A table of band gaps for crystals of space group I4_1/a

In this example, CP2K 2026.2 and PBE were used to calculate the band gaps for 8 crystals of space group I4_1/a, and the results are collected in the table below. One detail to keep in mind is that the crystal structures were relaxed with PBEsol before these calculations were made. Keep in mind that the mean atomic mass needs no calculation of this kind, since the formula already fixes it.

```
crystal  band gap (eV)  mean atomic mass (u)
LiAlH4             4.0                  6.33
NbSe2              0.0                 83.62
NaReO4             3.7                 45.53
WAsO4              0.0                 53.79
HfGeO4             4.1                 52.52
HfSiO4             5.0                 45.10
HfSnO4             3.1                 60.20
WAsSe4             0.0                 95.77
```

One trend stands out: when the band gap is larger, the mean atomic mass is in most cases lower. Exceptions do occur, such as HfGeO4 compared with LiAlH4. With 4.1 eV against 4.0 eV, HfGeO4 has the larger band gap, but its mean atomic mass (52.52 u) is higher than that of LiAlH4 (6.33 u). A clear trend appears in HfSiO4 5.0 eV, HfGeO4 4.1 eV, HfSnO4 3.1 eV. Going down the group for the one element that changes, the band gap goes down at every step. If we average separately, the 3 crystals that contain hafnium reach a mean band gap of 4.1 eV, and the rest reach 1.5 eV.

Keep in mind that PBE usually gives band gaps smaller than the measured values.